The table lists the band gap and electron affinity of 16 films that contain sulfur, as calculated with PBE in GPAW 26.7.0.

```
crystal          crystal structure                     film  band gap (eV)  electron affinity (eV)
Hg2SeS(10-10)               P6_3mc                    7.5 Å           0.44                   5.037
CrAuS2(11-20)                 R-3m                    7.1 Å           0.34                   4.878
HgS(10-10)                wurtzite                    7.4 Å           0.73                   4.876
Ge2TeS(10-10)                    –    7 Å, S at the surface           0.16                   4.715
Co2SbAsS2(001)                P2_1                   11.5 Å           0.24                   4.559
HfReTe2S2(110)                Imm2                   10.5 Å           0.18                   4.423
ZnHgTeS(11-20)                 R3m                    8.6 Å           1.07                   4.411
AlGa3S6(010)                    Cm                    3.7 Å           1.34                   4.298
Si5Se2S8(110)                    –  10 Å, Se at the surface           2.11                   4.213
Si5Te2S8(110)                    –  10 Å, Te at the surface           1.64                   4.140
CdHgTeS(11-20)                   –   8 Å, Te at the surface           0.76                   4.124
ZnS(11-20)                wurtzite                    7.7 Å           2.63                   3.607
MgZn2SeS2(100)               I-4m2                    6.0 Å           2.16                   3.595
Li4SiGeS6(010)                  Cm                   11.8 Å           2.40                   3.566
KLi2PS4(100)                 I-42m                   16.3 Å           2.39                   3.417
Cs2TeC2SN2(100)                  –   8 Å, Te at the surface           3.54                   1.609
```

A tendency is seen for the band gap to fall as the electron affinity rises: a larger electron affinity mostly goes with a smaller band gap. This tendency is not followed by Hg2SeS(10-10) and Ge2TeS(10-10). Although Hg2SeS(10-10) has the larger electron affinity (5.037 eV, compared with 4.715 eV for Ge2TeS(10-10)), its band gap of 0.44 eV is larger than the 0.16 eV of Ge2TeS(10-10). A further exception is found for HgS(10-10) and HfReTe2S2(110): the electron affinity of HgS(10-10) is larger (4.876 eV against 4.423 eV), yet its band gap is larger (0.73 eV against 0.18 eV). Of all entries, Hg2SeS(10-10) has the largest electron affinity, at 5.037 eV, while Cs2TeC2SN2(100) has the smallest, at 1.609 eV.